In this example we look at 6 crystals of space group Pn-3m that contain oxygen. For each of them the table gives the lattice parameter a and band gap, all calculated with vdW-DF-C09 using SIESTA.

```
crystal  a (Å)  band gap (eV)
Ag2O      4.74           0.00
In2O      5.11           0.00
Hg2O      5.10           0.00
Cu2O      4.25           0.51
Na2O      5.02           0.68
Li2O      4.21           2.60
```

In most cases, the crystal with the larger band gap of a pair is also the one whose lattice parameter a is smaller, so one property tends to fall as the other rises. Not every pair follows the trend, however. Na2O has a larger band gap than Ag2O, with 0.68 eV compared with 0.00 eV, but its lattice parameter a of 5.02 Å is larger than the 4.74 Å of Ag2O.